**Table of point defects in crystals that contain germanium with distance to the site's neighbours and density of states near the Fermi level**

The following table holds distance to the site's neighbours and density of states near the Fermi level of 7 point defects in crystals that contain germanium, as computed with TPSS in VASP 6.6.1.

```
crystal      crystal structure                                              defect  mean distance to neighbours (Å)  DOS within 0.4 eV of the Fermi level (states/eV per atom)
Ti2SiGe                   Pmma                                              25% Sb                           2.7372                                                      0.719
GeSb2Te2Se2               R-3m                          Br-doped, cell of 28 atoms                           3.3066                                                      0.322
WMoSi3Ge                  P4mm  16.7% In, +0.75% biaxial strain in the (001) plane                           2.7346                                                      0.271
WMoSi2Ge2                 P4mm                                              25% Ga                           2.6760                                                      0.249
W5Si8Ge2                  I4mm                                              20% Nb                           2.6938                                                      0.201
Si8Ge7C                   Amm2                                            14.3% As                           2.4103                                                      0.135
Si6GeC5                   Pmm2                                               20% B                           2.0317                                                      0.064
```

The distance to the site's neighbours and the density of states near the Fermi level tend to rise together here: a larger distance to the site's neighbours usually comes with a higher density of states near the Fermi level. Not every pair follows the pattern. For Br-doped GeSb2Te2Se2 and Ti2SiGe with 25% Sb, the distances to the site's neighbours are 3.3066 Å and 2.7372 Å, so Br-doped GeSb2Te2Se2 has the larger distance to the site's neighbours, yet the densities of states near the Fermi level are 0.322 states/eV per atom and 0.719 states/eV per atom, and the density of states near the Fermi level of Br-doped GeSb2Te2Se2 is the lower one.